Exercise: comparing electron affinity, mean nearest-neighbour distance, ionisation energy and band gap across films that contain sodium

Let us work through a set of 8 films that contain sodium. Their electron affinity, mean nearest-neighbour distance, ionisation energy and band gap were calculated with GPAW at the PBEsol level and are listed below.

| crystal | crystal structure | film | electron affinity (eV) | mean nearest-neighbour distance (Å) | ionisation energy (eV) | band gap (eV) |
|---|---|---|---|---|---|---|
| BaNaBi(10-10) | P-62m | 14.8 Å | 2.4 | 3.33 | 2.749 | 0.4 |
| Na3P(0001) | P6_3/mmc | 17.5 Å | 2.2 | 2.88 | 2.671 | 0.5 |
| Cs2NaFeF6(110) | Fm-3m | 12.3 Å | 4.8 | 2.19 | 5.695 | 0.9 |
| NaInSe2(11-20) | R-3m | 5.9 Å | 3.7 | 2.68 | 4.693 | 1.0 |
| NaC(110) | I4_1/acd | 11.9 Å | 1.8 | 1.90 | 4.936 | 3.1 |
| NaCl(001) | rock salt | 8.4 Å | 1.7 | 2.77 | 6.704 | 5.1 |
| NaTlGeF6(110) | F-43m | 8.8 Å | 2.4 | 1.96 | 7.547 | 5.2 |
| NaBF4(001) | Cmcm | 13.7 Å | 1.5 | 1.56 | 9.237 | 7.7 |

Here the two properties run against each other: where the mean nearest-neighbour distance is larger, the band gap is usually smaller. An exception appears with NaCl(001) and Cs2NaFeF6(110). Although NaCl(001) has the larger mean nearest-neighbour distance (2.77 Å against 2.19 Å), its band gap of 5.1 eV is larger than the 0.9 eV of Cs2NaFeF6(110). If we sort by mean nearest-neighbour distance, BaNaBi(10-10) comes out on top with 3.33 Å and NaBF4(001) ends up last with 1.56 Å.